We calculated the maximum zone-centre phonon frequency without LO shift, shear modulus and volume per atom of 9 crystals of three elements. The method was MACE-MPA-0, and the program was MACE. The results are in the table.

```
crystal	structure	max. phonon at Γ, no LO shift (cm⁻¹)	shear modulus (GPa)	volume per atom (Å³)
VCoN2	R-3m	352.3	39.95	8.246
NbV4N5	R-3m	460.2	98.47	8.992
Pt3RhO8	P2/m	611.6	77.05	11.057
ScRhSe	half-Heusler	178.4	32.54	19.032
LaAl3Ag2	P6/mmm	320.2	43.68	20.049
Mg4ZnSe5	C2/m	255.2	39.50	20.536
Y2PCl3	P4/mmm	243.9	29.21	27.751
CsCdCl3	cubic perovskite	198.3	13.37	30.528
GeSnPb3	Cm	152.2	7.63	37.022
```

- The maximum zone-centre phonon frequency without LO shift was highest for Pt3RhO8 (611.6 cm⁻¹) and lowest for GeSnPb3 (152.2 cm⁻¹).
- Shear modulus and maximum zone-centre phonon frequency without LO shift tended to rise together. A higher shear modulus usually came with a higher maximum zone-centre phonon frequency without LO shift.
- The tendency failed for NbV4N5 and Pt3RhO8. NbV4N5 had a higher shear modulus (98.47 GPa against 77.05 GPa). But its maximum zone-centre phonon frequency without LO shift of 460.2 cm⁻¹ was lower than the 611.6 cm⁻¹ of Pt3RhO8.